Results for films with (100) faces that contain germanium, work function and density of states near the Fermi level

Here are calculated values for 8 films with (100) faces that contain germanium, covering work function and density of states near the Fermi level, obtained with WC using SIESTA. Before these calculations, all structures had been relaxed with PBE.

| crystal | crystal structure | film | work function (eV) | DOS within 0.2 eV of the Fermi level (states/eV per atom) |
|---|---|---|---|---|
| MnGeSn(100) | P4/nmm | 4.3 Å | 4.158 | 0.610 |
| TiVSi3Ge(100) | C2 | 4.2 Å | 4.399 | 0.599 |
| CoNiSiGe(100) | P2_1 | 4.6 Å | 4.539 | 0.666 |
| NiPtSiGe(100) | Pmn2_1 | 7.1 Å | 4.640 | 0.455 |
| WSiGe(100) | I4mm | 9.9 Å | 4.720 | 0.581 |
| Si2Ge2SnC(100) | Imm2 | 5.8 Å | 4.736 | 0.305 |
| GeAs(100) | I4mm | 5.6 Å | 4.802 | 0.538 |
| Pt2SiGe(100) | Pmma | 9.9 Å | 4.862 | 0.182 |

Of all the entries, CoNiSiGe(100) shows the highest density of states near the Fermi level (0.666 states/eV per atom) and Pt2SiGe(100) the lowest (0.182 states/eV per atom). Crystals with a larger work function tend to have a lower density of states near the Fermi level, though the trend is not strict. The trend breaks for CoNiSiGe(100) relative to MnGeSn(100), where a larger work function (4.539 eV rather than 4.158 eV) comes with a density of states near the Fermi level that is higher, namely 0.666 states/eV per atom rather than 0.610 states/eV per atom. For WSiGe(100) and Si2Ge2SnC(100) the work function is practically the same (4.720 eV and 4.736 eV), whereas the density of states near the Fermi level comes out at 0.581 states/eV per atom and 0.305 states/eV per atom respectively.